VASP 6.6.1 was used with r2SCAN to calculate mean nearest-neighbour distance and net spin moment per atom. The calculations cover 14 crystals that contain chromium. The table below gives the results.

```
crystal      structure  mean nearest-neighbour distance (Å)  net moment per atom (μB)
CsCrCl3           C2/m                                 2.64                      0.80
CrGe2S3           Immm                                 2.58                      0.67
CrSi2         fluorite                                 2.47                      1.05
RbCr5S8           C2/m                                 2.45                      1.07
MnCr3Co4Ge4       C2/m                                 2.44                      1.23
Cs2KCrF6         Fm-3m                                 2.24                      0.30
CsRbKCrF6        F-43m                                 2.23                      0.30
Rb2KCrF6         Fm-3m                                 2.21                      0.30
HfTi4CrN6         P3m1                                 2.13                      0.17
Sr2HfCrO6        Fm-3m                                 2.10                      0.20
Sr2CrSnO6        Fm-3m                                 2.10                      0.20
CrAgO2            R-3m                                 2.02                      0.75
CrSbO3             R3c                                 1.98                      0.00
NbCrSi3C5         P3m1                                 1.92                      0.19
```

Crystals with a larger net spin moment per atom mostly have a larger mean nearest-neighbour distance as well. MnCr3Co4Ge4 and CsCrCl3 are an example of an exception. Although the net spin moment per atom of MnCr3Co4Ge4 is larger, at 1.23 μB against 0.80 μB, its mean nearest-neighbour distance is smaller, at 2.44 Å against 2.64 Å. The net spin moment per atom ranges from 0.00 μB for CrSbO3 to 1.23 μB for MnCr3Co4Ge4.